The band gaps of 11 crystals of space group Cmcm that contain chlorine were obtained from r2SCAN calculations performed with GPAW and are collected in the table. The mean atomic mass was determined from the formula of each crystal, not from the calculations.

<table>
<tr><th>crystal</th><th>band gap (eV)</th><th>mean atomic mass (u)</th></tr>
<tr><td>AuTe2Cl</td><td>0.00</td><td>121.9</td></tr>
<tr><td>CsAu2Cl3</td><td>2.25</td><td>105.5</td></tr>
<tr><td>CsAg2BrCl2</td><td>2.65</td><td>83.2</td></tr>
<tr><td>CsAgCl2</td><td>2.83</td><td>77.9</td></tr>
<tr><td>CsAg2Cl3</td><td>2.81</td><td>75.8</td></tr>
<tr><td>AgCl</td><td>0.97</td><td>71.7</td></tr>
<tr><td>CsCu2Cl3</td><td>2.30</td><td>61.1</td></tr>
<tr><td>CsKCl2</td><td>5.22</td><td>60.7</td></tr>
<tr><td>CsNaCl2</td><td>5.49</td><td>56.7</td></tr>
<tr><td>CsLi2Cl3</td><td>6.26</td><td>42.2</td></tr>
<tr><td>NaBCl4</td><td>6.33</td><td>29.3</td></tr>
</table>

Of all entries, NaBCl4 has the largest band gap and AuTe2Cl the smallest, with 6.33 eV and 0.00 eV respectively. A tendency is observed for the mean atomic mass to be lower where the band gap is larger. A departure from this tendency is seen for CsAg2BrCl2 and AgCl. Although the band gap of CsAg2BrCl2 (2.65 eV) is larger than that of AgCl (0.97 eV), its mean atomic mass is higher, at 83.2 u against 71.7 u. The series CsCu2Cl3 2.30 eV, CsAg2Cl3 2.81 eV, CsAu2Cl3 2.25 eV, where one element is successively replaced by the one below it in the same group, shows no steady trend in the band gap.